For 16 crystals of space group Pmn2_1, the formation energy, transverse speed of sound, minimum optical phonon frequency and longitudinal speed of sound given below were obtained from PBEsol calculations carried out in the unnamed code.

```json
[
  {"crystal": "CsRbPb2I6", "formation energy (eV/atom)": -1.1952, "transverse speed of sound (km/s)": 1.083, "min. optical phonon at Γ (cm⁻¹)": 17, "longitudinal speed of sound (km/s)": 2.01},
  {"crystal": "ScTaO4", "formation energy (eV/atom)": -3.1405, "transverse speed of sound (km/s)": 2.446, "min. optical phonon at Γ (cm⁻¹)": 21, "longitudinal speed of sound (km/s)": 5.91},
  {"crystal": "CsRbPb2Cl6", "formation energy (eV/atom)": -1.5518, "transverse speed of sound (km/s)": 1.335, "min. optical phonon at Γ (cm⁻¹)": 21, "longitudinal speed of sound (km/s)": 2.49},
  {"crystal": "NbVO4", "formation energy (eV/atom)": -2.4632, "transverse speed of sound (km/s)": 3.067, "min. optical phonon at Γ (cm⁻¹)": 38, "longitudinal speed of sound (km/s)": 5.62},
  {"crystal": "Ge7C", "formation energy (eV/atom)": 0.3293, "transverse speed of sound (km/s)": 3.028, "min. optical phonon at Γ (cm⁻¹)": 42, "longitudinal speed of sound (km/s)": 5.17},
  {"crystal": "LiBiPCl", "formation energy (eV/atom)": -0.8116, "transverse speed of sound (km/s)": 1.916, "min. optical phonon at Γ (cm⁻¹)": 47, "longitudinal speed of sound (km/s)": 3.29},
  {"crystal": "GaInS2", "formation energy (eV/atom)": -0.5663, "transverse speed of sound (km/s)": 2.274, "min. optical phonon at Γ (cm⁻¹)": 49, "longitudinal speed of sound (km/s)": 3.77},
  {"crystal": "ZrTiN", "formation energy (eV/atom)": -1.3683, "transverse speed of sound (km/s)": 4.149, "min. optical phonon at Γ (cm⁻¹)": 61, "longitudinal speed of sound (km/s)": 7.44},
  {"crystal": "PdPtSiGe", "formation energy (eV/atom)": -0.6002, "transverse speed of sound (km/s)": 2.416, "min. optical phonon at Γ (cm⁻¹)": 67, "longitudinal speed of sound (km/s)": 4.81},
  {"crystal": "Ga2AsP", "formation energy (eV/atom)": -0.3580, "transverse speed of sound (km/s)": 3.145, "min. optical phonon at Γ (cm⁻¹)": 71, "longitudinal speed of sound (km/s)": 5.41},
  {"crystal": "CoPtSiGe", "formation energy (eV/atom)": -0.5399, "transverse speed of sound (km/s)": 2.875, "min. optical phonon at Γ (cm⁻¹)": 80, "longitudinal speed of sound (km/s)": 5.34},
  {"crystal": "Al2PN", "formation energy (eV/atom)": -0.7700, "transverse speed of sound (km/s)": 4.267, "min. optical phonon at Γ (cm⁻¹)": 82, "longitudinal speed of sound (km/s)": 8.16},
  {"crystal": "FeSbI", "formation energy (eV/atom)": -0.0814, "transverse speed of sound (km/s)": 2.787, "min. optical phonon at Γ (cm⁻¹)": 108, "longitudinal speed of sound (km/s)": 4.59},
  {"crystal": "RuTeSe", "formation energy (eV/atom)": -0.3849, "transverse speed of sound (km/s)": 3.046, "min. optical phonon at Γ (cm⁻¹)": 109, "longitudinal speed of sound (km/s)": 5.31},
  {"crystal": "ZrGeO4", "formation energy (eV/atom)": -2.5340, "transverse speed of sound (km/s)": 4.306, "min. optical phonon at Γ (cm⁻¹)": 112, "longitudinal speed of sound (km/s)": 7.92},
  {"crystal": "TiWN", "formation energy (eV/atom)": -0.9676, "transverse speed of sound (km/s)": 3.666, "min. optical phonon at Γ (cm⁻¹)": 135, "longitudinal speed of sound (km/s)": 6.56}
]
```

The highest transverse speed of sound in the table belongs to ZrGeO4 (4.306 km/s), the lowest transverse speed of sound to CsRbPb2I6 (1.083 km/s). A higher transverse speed of sound is, for most entries, accompanied by a higher longitudinal speed of sound.

The trend does not hold for RuTeSe and ScTaO4. Although the transverse speed of sound of RuTeSe, 3.046 km/s, is higher than that of ScTaO4, 2.446 km/s, the longitudinal speed of sound of RuTeSe (5.31 km/s) is lower than that of ScTaO4 (5.91 km/s). The mean transverse speed of sound is 4.027 km/s for the 3 crystals that contain nitrogen and 2.594 km/s for all other crystals in the table.